# Maximum shift of a host atom and defect formation energy of point defects in crystals that contain scandium

Below are maximum shift of a host atom and defect formation energy for 11 point defects in crystals that contain scandium. All values come from PBEsol calculations run in VASP.

| crystal | crystal structure | defect | max. shift of a host atom (Å) | defect formation energy (eV) |
|---|---|---|---|---|
| ScGa2InO6 | R3 | Ga-on-Sc antisite, cell of 40 atoms | 0.10 | 4.0 |
| YSc2N3 | P-3m1 | Y vacancy, cell of 23 atoms | 0.14 | 8.7 |
| ScCoTe | P-43m | Co-on-Sc antisite (4-fold site), cell of 24 atoms | 0.22 | 2.7 |
| ScRuB | P-62m | Sc vacancy, cell of 26 atoms | 0.23 | 5.0 |
| ScBiSb2Te6 | – | Te vacancy (site 2 of 6), sheet, cell of 19 atoms | 0.24 | 1.4 |
| Sc2GaInO6 | R3 | Ga vacancy, cell of 39 atoms | 0.33 | 9.5 |
| ScInN2 | Pmc2_1 | Sc vacancy, cell of 31 atoms | 0.33 | 10.3 |
| YSc2In2N5 | R-3m | Cu interstitial, cell of 31 atoms | 0.40 | 4.4 |
| ScAl2In3N6 | Cm | N interstitial, cell of 37 atoms | 0.50 | 2.6 |
| ScGaN2 | P3m1 | O interstitial, cell of 37 atoms | 0.62 | -0.5 |
| Sc5GaN6 | Amm2 | Ga interstitial, cell of 25 atoms | 0.92 | 4.1 |

The maximum shift of a host atom ranges from 0.10 Å for the Ga-on-Sc antisite in ScGa2InO6 to 0.92 Å for the Ga interstitial in Sc5GaN6. Compared crystal by crystal, defect formation energy and maximum shift of a host atom follow no recognizable pattern. Splitting the table by whether the crystals contain nitrogen gives a mean maximum shift of a host atom of 0.48 Å for those 6 and 0.22 Å for the others. Defect energies are given for neutral defects, with atoms exchanged with the pure elements.